Here we have 6 crystals with the zinc-blende structure that contain oxygen. Their longitudinal speed of sound and lattice parameter a were computed with PBEsol, using VASP.

| crystal | longitudinal speed of sound (km/s) | a (Å) |
|---|---|---|
| NiO | 5.708 | 4.399 |
| BeO | 11.819 | 3.803 |
| MgO | 8.092 | 4.572 |
| ZnO | 5.876 | 4.559 |
| CdO | 4.380 | 5.074 |
| BaO | 3.649 | 5.859 |

Of all entries, BeO has the highest longitudinal speed of sound, at 11.819 km/s, and BaO the lowest, at 3.649 km/s. As a rule, crystals with a higher longitudinal speed of sound here have a smaller lattice parameter a, though not every pair follows it. The tendency does not hold for MgO and NiO. The longitudinal speed of sound is 8.092 km/s for MgO and 5.708 km/s for NiO, while the lattice parameter a is 4.572 Å and 4.399 Å respectively, so the lattice parameter a of MgO is larger.